### Sheets that contain titanium and their calculated mean nearest-neighbour distance and electron affinity

Listed here are 10 sheets that contain titanium with their mean nearest-neighbour distance and electron affinity, calculated at the PBE level using the unnamed code.

<table>
<tr><th>crystal</th><th>mean nearest-neighbour distance (Å)</th><th>electron affinity (eV)</th></tr>
<tr><td>HfTiGe2Te8</td><td>2.7395</td><td>4.15</td></tr>
<tr><td>HfTiSi2Te8</td><td>2.6872</td><td>4.07</td></tr>
<tr><td>TiTeSe</td><td>2.6294</td><td>5.14</td></tr>
<tr><td>Zr2TiSe6</td><td>2.6177</td><td>5.26</td></tr>
<tr><td>ZrTiSe4</td><td>2.6062</td><td>5.37</td></tr>
<tr><td>Zr3TiS8</td><td>2.5046</td><td>5.59</td></tr>
<tr><td>TiW2Se5S</td><td>2.4980</td><td>5.08</td></tr>
<tr><td>TiSnS4</td><td>2.4851</td><td>6.34</td></tr>
<tr><td>Ti2PtSe3S3</td><td>2.4614</td><td>5.23</td></tr>
<tr><td>TiS2</td><td>2.4291</td><td>5.72</td></tr>
</table>

A larger mean nearest-neighbour distance usually goes with a smaller electron affinity in this table. Compared with TiW2Se5S, Zr2TiSe6 has a larger mean nearest-neighbour distance, 2.6177 Å against 2.4980 Å. Its electron affinity, however, is larger: 5.26 eV for Zr2TiSe6 and 5.08 eV for TiW2Se5S. The 3 crystals that contain tellurium have a mean electron affinity of 4.45 eV, and the others one of 5.51 eV.